# Crystals that contain gallium: density and mean nearest-neighbour distance

We calculated the density and mean nearest-neighbour distance of 15 crystals that contain gallium with SevenNet-0, using SevenNet, and the results are listed below. We list the mean atomic mass for reference. It is obtained from the formula alone.

\begin{tabular}{lrrr}
\hline
crystal & density (g/cm³) & mean atomic mass (u) & mean nearest-neighbour distance (Å) \\
\hline
AlGa3Sb4 (P3m1) & 5.0 & 90 & 2.69 \\
Ga2SbAs (P3m1) & 5.2 & 84 & 2.54 \\
Mg2GaPt (F-43m) & 7.9 & 78 & 2.77 \\
GaIn2AsP2 (P3m1) & 4.7 & 73 & 2.50 \\
AlGa2As3 (P3m1) & 4.6 & 65 & 2.48 \\
AlGaSbP (R3m) & 4.1 & 62 & 2.45 \\
TiGaNi (P-62m) & 7.0 & 59 & 2.50 \\
AlGa3As2P2 (Cm) & 4.2 & 56 & 2.40 \\
Ga4AsP3 (P-43m) & 4.3 & 56 & 2.40 \\
Li4GaIn2As (R-3m) & 4.6 & 50 & 2.72 \\
Sc3GaInN5 (I4mm) & 5.6 & 39 & 2.21 \\
Al2Ga4PN5 (P3m1) & 4.8 & 36 & 1.98 \\
GaFeO3 (R-3) & 5.6 & 35 & 1.96 \\
Sc8AlGaN10 (P-1) & 4.5 & 30 & 2.18 \\
GaAl3N4 (Pm) & 3.9 & 26 & 1.91 \\
\hline
\end{tabular}

The largest mean nearest-neighbour distance in the table belongs to Mg2GaPt (2.77 Å). The smallest mean nearest-neighbour distance belongs to GaAl3N4 (1.91 Å). Crystals with a larger mean nearest-neighbour distance tend to have a higher mean atomic mass as well, though not in every case. An example that breaks the pattern: Li4GaIn2As (mean nearest-neighbour distance 2.72 Å, mean atomic mass 50 u) and AlGa2As3 (mean nearest-neighbour distance 2.48 Å, mean atomic mass 65 u). Although the mean nearest-neighbour distance of Li4GaIn2As is larger, its mean atomic mass is lower. Compare AlGa3Sb4 and Li4GaIn2As. Their mean nearest-neighbour distance is close (2.69 Å versus 2.72 Å), while their mean atomic mass is not (90 u versus 50 u).